The table lists the calculated density, mean nearest-neighbour distance and formation energy of 13 crystals that contain phosphorus. All values were obtained with RPBE in GPAW.

```
crystal   structure  density (g/cm³)  mean nearest-neighbour distance (Å)  formation energy (eV/atom)
Sc2AlBP4         Pm            2.596                                2.253                      -0.570
Al2PN          P3m1            2.628                                2.054                      -0.577
GaAlP2         P3m1            3.052                                2.407                      -0.515
AlGa2BP4         Pm            3.292                                2.208                      -0.298
GaP            R-3m            3.801                                2.338                      -0.283
SrCdPCl        Pmm2            3.817                                2.707                      -0.956
GaP            Pa-3            4.172                                2.370                      -0.233
Ga2BSbP2       P3m1            4.367                                2.345                       0.115
InP        wurtzite            4.469                                2.599                      -0.261
In2SbP         P3m1            4.957                                2.682                      -0.152
InP         WC type            5.344                                2.833                       0.180
InP       rock salt            5.579                                2.789                       0.023
LaTaP2I2       R-3m            6.487                                2.779                      -0.189
```

The mean nearest-neighbour distance is largest for InP (WC type), at 2.833 Å, and smallest for Al2PN, at 2.054 Å. As a tendency, the crystals with the larger mean nearest-neighbour distances also have the higher densities. Compared with GaP (R-3m), GaAlP2 has a larger mean nearest-neighbour distance (2.407 Å against 2.338 Å) but a density that is lower (3.052 g/cm³ against 3.801 g/cm³). This pair runs against the tendency.

The densities here are probably slightly too low, since RPBE usually gives volumes slightly larger than measured.